Band gap, density and lattice parameter a of crystals with the cubic perovskite structure that contain bromine

For 12 crystals with the cubic perovskite structure that contain bromine, the band gap, density and lattice parameter a given here were computed with PBEsol, using Quantum ESPRESSO 7.5.

```
crystal,band gap (eV),density (g/cm³),a (Å)
TlHgBr3,0.000,6.57,5.461
RbHgBr3,0.000,5.20,5.517
CsGeBr3,0.338,4.52,5.468
CaLiBr3,2.971,2.76,5.564
RbGeBr3,0.227,4.13,5.429
KPbBr3,1.434,4.01,5.860
CsCaBr3,4.406,3.83,5.637
LiPbBr3,1.297,3.81,5.824
RbCaBr3,4.043,3.42,5.616
CsHgBr3,0.000,5.60,5.538
KHgBr3,0.000,4.78,5.500
NaCaBr3,3.069,2.90,5.577
```

Crystals with a larger band gap tend to have a lower density, though the trend is not strict. Not every pair follows it, however. For CsCaBr3 the band gap is 4.406 eV and for CaLiBr3 it is 2.971 eV, so CsCaBr3 has the larger band gap, but its density of 3.83 g/cm³ is higher than the 2.76 g/cm³ found for CaLiBr3.

Calculated band gaps from PBEsol usually come out smaller than the measured values.